This entry gives the calculated formation energy and minimum direct gap for 12 crystals that contain oxygen, obtained with PBE in VASP 6.6.1. The formula gives the mean atomic mass directly. It is not an outcome of the calculations.

```
crystal      structure  mean atomic mass (u)  formation energy (eV/atom)  minimum direct gap (eV)
VAlAg4O6          F222                    50                       -1.17                     0.21
VZn4AlO8          P2/m                    33                       -1.83                     0.62
Ga2Ge2O7         Fd-3m                    36                       -1.51                     0.84
SrCaAg4O4           C2                    62                       -1.19                     1.43
YTaPb2O6        P4/mmm                    78                       -2.22                     1.70
SrCaTi2O6        Fm-3m                    32                       -3.13                     1.83
Ba2CaTi3O9      P4/mmm                    40                       -3.09                     2.01
YScAl2O6        P4/mmm                    28                       -3.03                     2.07
BaCaTi2O6         Amm2                    37                       -3.12                     2.62
YScAl2O6          P3m1                    28                       -2.90                     2.98
Ba4SrZr5O15       Cmmm                    53                       -3.29                     3.32
BaHf2PbO6         Pmm2                    80                       -2.99                     3.60
```

Of all entries, BaHf2PbO6 has the largest minimum direct gap (3.60 eV) and VAlAg4O6 the smallest minimum direct gap (0.21 eV). Crystals with a higher formation energy tend to have a smaller minimum direct gap, though not in every case. One exception involves YScAl2O6 (P3m1) and SrCaTi2O6. The formation energy of YScAl2O6 (P3m1) (-2.90 eV/atom) exceeds that of SrCaTi2O6 (-3.13 eV/atom), while its minimum direct gap (2.98 eV) is larger than that of SrCaTi2O6 (1.83 eV). Compare YScAl2O6 (P4/mmm) and BaHf2PbO6. Their formation energies almost agree, -3.03 eV/atom against -2.99 eV/atom, but their minimum direct gaps differ clearly, 2.07 eV against 3.60 eV.